Calculations with PBEsol in the unnamed plane-wave code provided the density of states near the Fermi level and mean nearest-neighbour distance of the 19 films with (110) faces collected in the following table.

| crystal | crystal structure | film | DOS within 0.2 eV of the Fermi level (states/eV per atom) | mean nearest-neighbour distance (Å) |
|---|---|---|---|---|
| Ag8Au(110) | – | 12 Å, Ag at the surface | 0.309 | 2.845 |
| VO2(110) | – | 13 Å, O at the surface | 0.371 | 1.829 |
| BeNi(110) | CsCl type | 5.5 Å | 0.425 | 2.211 |
| AlPd(110) | P2_13 | 6.9 Å | 0.444 | 2.506 |
| ZrC(110) | rock salt | 8.3 Å | 0.472 | 2.254 |
| WSi2(110) | I4/mmm | 11.3 Å | 0.474 | 2.534 |
| Li(110) | bcc | 12.1 Å | 0.515 | 2.914 |
| AlCo(110) | CsCl type | 10.0 Å | 0.591 | 2.414 |
| Mo(110) | bcc | 19.9 Å | 0.704 | 2.675 |
| MnFePdSi(110) | – | 8 Å, Fe at the surface | 0.723 | 2.427 |
| TiAu(110) | – | 7 Å, Au at the surface | 1.079 | 2.680 |
| FeNi2(110) | I4/mmm | 3.5 Å | 1.131 | 2.383 |
| FeRu2Pb(110) | Heusler | 8.8 Å | 1.170 | 2.557 |
| Ru(110) | fcc | 4.0 Å | 1.528 | 2.487 |
| V(110) | bcc | 10.5 Å | 1.613 | 2.484 |
| Ti(110) | fcc | 17.2 Å | 1.632 | 2.806 |
| Ac(110) | – | 10 Å, Ac at the surface | 1.765 | 3.818 |
| Pt(110) | fcc | 9.7 Å | 1.785 | 2.674 |
| PaSO(110) | half-Heusler | 4.2 Å | 1.939 | 2.245 |

No evident connection between the mean nearest-neighbour distance and the density of states near the Fermi level can be discerned in these data. Of all the entries, PaSO(110) shows the highest density of states near the Fermi level (1.939 states/eV per atom), while Ag8Au(110) shows the lowest density of states near the Fermi level (0.309 states/eV per atom). Although the mean nearest-neighbour distance of TiAu(110) (2.680 Å) is close to that of Pt(110) (2.674 Å), the two crystals differ markedly in density of states near the Fermi level: 1.079 states/eV per atom against 1.785 states/eV per atom.